Below we give the density of states near the Fermi level and formation energy for 6 crystals of space group P-4m2 that contain fluorine, as calculated with PBEsol in GPAW. The mean atomic mass does not come from the calculations but follows directly from the formula.

```
crystal  DOS within 0.2 eV of the Fermi level (states/eV per atom)  mean atomic mass (u)  formation energy (eV/atom)
Y3Si2F                                                       0.785                 56.98                     -1.1560
V3C2F                                                        0.870                 32.64                     -0.5461
Lu3Si2F                                                      0.818                100.01                     -1.0287
Ti3C2F                                                       0.892                 31.10                     -0.8867
Ti2HF                                                        0.490                 28.93                     -1.1353
Zr2HF                                                        0.470                 50.61                     -1.2481
```

- The density of states near the Fermi level and the formation energy follow a common trend: where the density of states near the Fermi level is higher, the formation energy is usually higher too.
- One exception is Y3Si2F: its density of states near the Fermi level is higher than that of Ti2HF (0.785 states/eV per atom against 0.490 states/eV per atom), yet its formation energy is lower (-1.1560 eV/atom against -1.1353 eV/atom).
- Of all entries, Ti3C2F shows the highest density of states near the Fermi level, at 0.892 states/eV per atom, while Zr2HF shows the lowest density of states near the Fermi level, at 0.470 states/eV per atom.